The maximum gap near the Fermi level and change in volume per atom of point defects in crystals that contain magnesium

This table holds calculated maximum gap near the Fermi level and change in volume per atom for 7 point defects in crystals that contain magnesium. The method was LDA, run in SIESTA.

| crystal | crystal structure | defect | max. gap near the Fermi level (eV) | change in volume (%) |
|---|---|---|---|---|
| Mg2ZnCdO4 | P3m1 | 25% Cl | 0.3 | 19.7 |
| Mg7ZnO8 | Cmmm | 7.14% Au | 1.4 | 3.2 |
| Na2MgZnAs2 | P-4m2 | Al-doped, −2% biaxial strain in the (001) plane, cell of 24 atoms | 0.6 | 0.9 |
| Mg3Zn4O7 | Cm | 14.3% N | 1.3 | 0.7 |
| Mg4TeSe3 | P-43m | As-doped, cell of 32 atoms | 1.6 | 0.2 |
| MgZnO2 | Pmma | 25% Al, +2% biaxial strain in the (100) plane | 1.4 | 0.2 |
| Mg3ZnCd2Se6 | Cm | 8.33% P | 1.4 | -0.7 |

The maximum gap near the Fermi level tends to fall as the change in volume per atom rises. It is mostly smaller where the change in volume per atom is larger. Mg7ZnO8 with 7.14% Au and Mg3Zn4O7 with 14.3% N break the tendency. With 3.2 %, the change in volume per atom of Mg7ZnO8 with 7.14% Au is larger than the 0.7 % of Mg3Zn4O7 with 14.3% N. Its maximum gap near the Fermi level, 1.4 eV, is larger than the 1.3 eV of Mg3Zn4O7 with 14.3% N. The change in volume per atom ranges from -0.7 % for Mg3ZnCd2Se6 with 8.33% P to 19.7 % for Mg2ZnCdO4 with 25% Cl.